**Table: degree of spin polarisation near the Fermi level and maximum atomic spin moment of crystals that contain molybdenum**

For 11 crystals that contain molybdenum, the table lists degree of spin polarisation near the Fermi level and maximum atomic spin moment. These are calculated values, obtained with r2SCAN in VASP 6.6.1. Just to be clear, the mean atomic masses are not computed results but are simply derived from the formulae.

```json
[
  {"crystal": "MoO2", "structure": "rutile", "mean atomic mass (u)": 42.65, "degree of spin polarisation (%)": 100.0, "max. spin moment of an atom (μB)": 1.86},
  {"crystal": "Ba2FeMoO6", "structure": "Fm-3m", "mean atomic mass (u)": 52.24, "degree of spin polarisation (%)": 100.0, "max. spin moment of an atom (μB)": 3.89},
  {"crystal": "AlFe2Mo", "structure": "Heusler", "mean atomic mass (u)": 58.66, "degree of spin polarisation (%)": 90.4, "max. spin moment of an atom (μB)": 0.63},
  {"crystal": "NiMoSi", "structure": "half-Heusler", "mean atomic mass (u)": 60.91, "degree of spin polarisation (%)": 35.9, "max. spin moment of an atom (μB)": 1.40},
  {"crystal": "NbCo6Mo", "structure": "P4/mmm", "mean atomic mass (u)": 67.81, "degree of spin polarisation (%)": 53.1, "max. spin moment of an atom (μB)": 1.61},
  {"crystal": "CoNiMo", "structure": "P3m1", "mean atomic mass (u)": 71.19, "degree of spin polarisation (%)": 30.9, "max. spin moment of an atom (μB)": 1.74},
  {"crystal": "CoCuMo2", "structure": "P3m1", "mean atomic mass (u)": 78.59, "degree of spin polarisation (%)": 2.5, "max. spin moment of an atom (μB)": 1.61},
  {"crystal": "Sr2FeMoSe6", "structure": "Fm-3m", "mean atomic mass (u)": 80.09, "degree of spin polarisation (%)": 20.7, "max. spin moment of an atom (μB)": 3.52},
  {"crystal": "Cs2MoBr6", "structure": "Fm-3m", "mean atomic mass (u)": 93.47, "degree of spin polarisation (%)": 100.0, "max. spin moment of an atom (μB)": 1.81},
  {"crystal": "Ag2Mo", "structure": "Immm", "mean atomic mass (u)": 103.90, "degree of spin polarisation (%)": 48.0, "max. spin moment of an atom (μB)": 0.89},
  {"crystal": "CoIrMo2", "structure": "P3m1", "mean atomic mass (u)": 110.76, "degree of spin polarisation (%)": 14.9, "max. spin moment of an atom (μB)": 1.63}
]
```

The degree of spin polarisation near the Fermi level and the maximum atomic spin moment seem to vary quite independently of each other in these crystals. Ba2FeMoO6 has the largest maximum atomic spin moment in the table, at 3.89 μB, and AlFe2Mo the smallest, at 0.63 μB.